Density of states near the Fermi level and surface energy of films that contain nickel

The following table gathers 14 films that contain nickel. For each of them, the density of states near the Fermi level and surface energy were obtained by calculation with PBEsol in Quantum ESPRESSO 7.5.

| crystal | crystal structure | film | DOS within 0.2 eV of the Fermi level (states/eV per atom) | surface energy (J/m²) |
|---|---|---|---|---|
| Ni2CuRu2(001) | C2/m | 16.1 Å | 1.383 | 3.5 |
| Co2Ni(110) | I4/mmm | 6.9 Å | 1.253 | 2.9 |
| VNiPt(001) | C2/c | 4.3 Å | 0.911 | 2.3 |
| ZrNi(001) | Cmcm | 8.0 Å | 0.914 | 2.1 |
| MnNi(110) | CsCl type | 6.1 Å | 0.772 | 2.1 |
| Al4Co2NiPt(110) | P4/mmm | 9.9 Å | 0.593 | 2.0 |
| LaNi2B2C(100) | I4/mmm | 3.8 Å | 0.594 | 2.0 |
| NiSi(010) | Pmmn | 9.8 Å | 0.353 | 1.9 |
| NiPt5Si3(010) | Amm2 | 11.3 Å | 0.272 | 1.7 |
| CoNi2Si6(11-20) | P-3m1 | 3.8 Å | 0.427 | 1.7 |
| YNi(010) | Pnma | 8.1 Å | 0.747 | 1.4 |
| ZrNiGe2(100) | Pmn2_1 | 7.8 Å | 0.464 | 1.4 |
| Al3Ni(010) | C2/m | 8.3 Å | 0.408 | 1.3 |
| InNi2Sb(100) | Pmn2_1 | 5.7 Å | 0.612 | 1.3 |

Crystals with a higher surface energy tend to have a higher density of states near the Fermi level as well, though the rule is not without exceptions. The tendency does not hold for NiSi(010) and InNi2Sb(100). Here the crystal with the higher surface energy, NiSi(010) (1.9 J/m² against 1.3 J/m²), has the lower density of states near the Fermi level: 0.353 states/eV per atom against 0.612 states/eV per atom.